The following table gives the band gaps of 20 crystals of four elements, as calculated in CP2K with LDA. The crystal structures had been relaxed with r2SCAN before these calculations were run. No calculation was needed for the mean atomic mass, since it follows from the formula.

| crystal | band gap (eV) | mean atomic mass (u) |
|---|---|---|
| GeSn2TeSe3 (Cm) | 0.00 | 96.4 |
| Ga3In2SbAs4 (R3m) | 0.00 | 86.0 |
| ZrTi2CN2 (I4/mmm) | 0.00 | 37.8 |
| In5AsP3N (Imm2) | 0.00 | 75.6 |
| Si3Ge3Sn2C2 (R3m) | 0.00 | 56.4 |
| Ti4V2CN (P-3m1) | 0.00 | 39.9 |
| Ti8Al4CN3 (P-3m1) | 0.00 | 34.1 |
| InSbTeSe (Ima2) | 0.00 | 110.8 |
| InNi4Sn2Sb (I4/mmm) | 0.00 | 88.6 |
| AlGa3SbAs3 (Cm) | 0.21 | 72.8 |
| Ag10SbPS8 (Cm) | 0.56 | 74.4 |
| ScAlIn2N4 (I-4m2) | 0.62 | 44.7 |
| YScGaN3 (Imm2) | 0.80 | 40.9 |
| Al2Ga2InN5 (Imm2) | 1.54 | 37.8 |
| Al3In2B3N8 (Pm) | 2.03 | 28.4 |
| Y2VPO8 (I-4m2) | 2.87 | 32.3 |
| La2YAl3O9 (P4/mmm) | 3.01 | 39.4 |
| Sc2AlGaO6 (P-6m2) | 3.10 | 28.3 |
| ZnAlGaO4 (Imma) | 3.16 | 32.3 |
| K3SeO4F (I4/mcm) | 3.97 | 31.0 |

Averaged over the 5 crystals that contain oxygen, the band gap is 3.22 eV, compared with 0.38 eV for the rest. The band gap and the mean atomic mass mostly move in opposite directions. A crystal with a larger band gap usually has a lower mean atomic mass. Comparing Ag10SbPS8 with ZrTi2CN2 shows an exception. The band gap of Ag10SbPS8 is larger (0.56 eV against 0.00 eV), while its mean atomic mass is higher (74.4 u against 37.8 u).